This table covers 8 crystals of four elements. The minimum optical phonon frequency, elastic constant C13 and longitudinal speed of sound shown for each were calculated with PET-OMat-S, with UPET 0.3.1 as the code.

| crystal | structure | min. optical phonon at Γ (cm⁻¹) | C13 (GPa) | longitudinal speed of sound (km/s) |
|---|---|---|---|---|
| NbVWSi6 | I4mm | 118.86 | 98.4 | 7.244 |
| Cs2MgPbBr6 | P4/mmm | -106.50 | 9.5 | 2.735 |
| YSc2InN4 | I-4m2 | 116.54 | 104.8 | 7.461 |
| Y4MnFe3Si4 | P-4m2 | 56.53 | 60.8 | 5.263 |
| ZrHfAl2Fe2 | P-62m | 69.25 | 123.8 | 4.999 |
| InCuAuBi | P3m1 | 69.12 | 53.5 | 2.957 |
| Zr4Ta2CN5 | P3m1 | 51.42 | 169.8 | 6.545 |
| SrMnBiAs | I4/mmm | 35.04 | 4.0 | 2.596 |

Crystals with a higher minimum optical phonon frequency tend to have a higher longitudinal speed of sound as well, though not in every case. One exception is ZrHfAl2Fe2 compared with Zr4Ta2CN5: ZrHfAl2Fe2 has the higher minimum optical phonon frequency of the two (69.25 cm⁻¹ against 51.42 cm⁻¹), yet its longitudinal speed of sound is lower (4.999 km/s against 6.545 km/s). Of all the crystals listed, NbVWSi6 has the highest minimum optical phonon frequency at 118.86 cm⁻¹, while Cs2MgPbBr6 has the lowest at -106.50 cm⁻¹.

A negative entry in the phonon frequencies above marks an imaginary frequency. Where one appears, the structure is not stable as given.